Calculations with PBEsol in VASP 6.6.1 gave the densities of the 9 crystals that contain molybdenum in this table. Only the mean atomic mass is taken from the formula. The calculations do not supply it.

| crystal | structure | mean atomic mass (u) | density (g/cm³) |
|---|---|---|---|
| W5Mo3 | R32 | 150.88 | 15.815 |
| Ta2W2Mo3 | C2/m | 145.35 | 15.066 |
| Ta2WMoN4 | P-6m2 | 87.21 | 14.010 |
| TaMoN2 | P-6m2 | 76.23 | 12.430 |
| Ta2VMoC4 | R-3m | 69.60 | 11.275 |
| WMo4As4P | Cm | 89.83 | 9.604 |
| HfMoSiN | R3m | 79.13 | 9.585 |
| NbMoN2 | P321 | 54.22 | 8.244 |
| Hf2WMoO10 | Pm | 56.91 | 7.428 |

Of these, W5Mo3 has the highest density (15.815 g/cm³) and Hf2WMoO10 the lowest density (7.428 g/cm³). Crystals with a higher density mostly have a higher mean atomic mass. TaMoN2 breaks this tendency: its density is higher than that of WMo4As4P (12.430 g/cm³ against 9.604 g/cm³), yet its mean atomic mass is lower (76.23 u against 89.83 u). Why is WMo4As4P less dense than TaMoN2 despite its heavier atoms? Each atom takes up more room, 15.53 Å³ against 10.18 Å³, and density is mean atomic mass divided by volume per atom. Those that contain tantalum, 4 in all, average 13.195 g/cm³ in density. The remaining crystals average 10.135 g/cm³.